### Effective hole mass, Debye temperature, Young's modulus and Poisson's ratio for a set of crystals of four elements

Unnamed-code calculations at the PBEsol level gave the effective hole mass, Debye temperature, Young's modulus and Poisson's ratio of 13 crystals of four elements shown in the table.

| crystal | hole mass (mₑ) | elastic Debye temperature (K) | Young's modulus (GPa) | Poisson's ratio |
|---|---|---|---|---|
| Ca3ZrHf2N6 (C2/m) | 0.382 | 618.71 | 326.8 | 0.194 |
| Si3Ge2PbC6 (P31m) | 0.498 | 705.96 | 339.9 | 0.195 |
| Na2Mg2SbP (Cm) | 0.372 | 258.60 | 34.5 | 0.245 |
| Ge3TeSeS (P3m1) | 0.135 | 266.39 | 72.8 | 0.250 |
| AlGa2AsP2 (C222_1) | 0.215 | 412.70 | 118.8 | 0.253 |
| Mg2BiSb3O12 (Cmm2) | 1.536 | 534.63 | 219.5 | 0.274 |
| Al2GaInP4 (Pm) | 0.343 | 412.47 | 107.0 | 0.278 |
| Zn3Be2SeS4 (I-4m2) | 0.412 | 416.68 | 108.5 | 0.280 |
| AlIn4As2P3 (R3m) | 0.087 | 290.62 | 81.4 | 0.291 |
| MgGeAsN (P3m1) | 0.184 | 357.09 | 88.1 | 0.293 |
| MgCdSi2As4 (I-4) | 0.193 | 303.16 | 77.2 | 0.301 |
| Mg2Ge2As3P (C2) | 0.173 | 298.48 | 68.2 | 0.309 |
| ZnIn2SnO6 (R3) | 1.940 | 416.89 | 153.8 | 0.339 |

ZnIn2SnO6 has the largest effective hole mass (1.940 mₑ) and AlIn4As2P3 the smallest (0.087 mₑ). There is a tendency for the Debye temperature to be higher in crystals whose effective hole mass is larger.

Na2Mg2SbP has a larger effective hole mass than MgGeAsN (0.372 mₑ against 0.184 mₑ), but its Debye temperature is lower (258.60 K against 357.09 K). The same kind of exception occurs for ZnIn2SnO6 and Ca3ZrHf2N6. Although ZnIn2SnO6 has the larger effective hole mass of the two (1.940 mₑ against 0.382 mₑ), its Debye temperature is lower: 416.89 K against 618.71 K. Averaged over the 5 crystals that contain arsenic, the effective hole mass is 0.170 mₑ, compared with 0.702 mₑ for the remaining crystals.